We ran SevenNet-l3i5+D3(BJ) calculations in SevenNet 0.13.0 on 7 crystals that contain hafnium, and the table shows the resulting mean nearest-neighbour distance and formation energy.

```
crystal     structure  mean nearest-neighbour distance (Å)  formation energy (eV/atom)
HfSiO4             P2                               1.7170                     −3.0445
ZrHfSiGeO8        I-4                               1.7942                     −2.8921
Mg2HfTiO6        Pmm2                               1.9274                     −2.8328
HfTiPb2O6        P4mm                               2.0587                     −2.4997
Sr2HfTiO6        Pmm2                               2.1011                     −3.3337
Ba2HfO4        I4/mmm                               2.2546                     −3.2570
HfTiSe4            Pc                               2.5681                     −1.0750
```

In this table the formation energy and the mean nearest-neighbour distance show no clear relation to each other. Looking at the mean nearest-neighbour distance, the values span from 1.7170 Å for HfSiO4 to 2.5681 Å for HfTiSe4.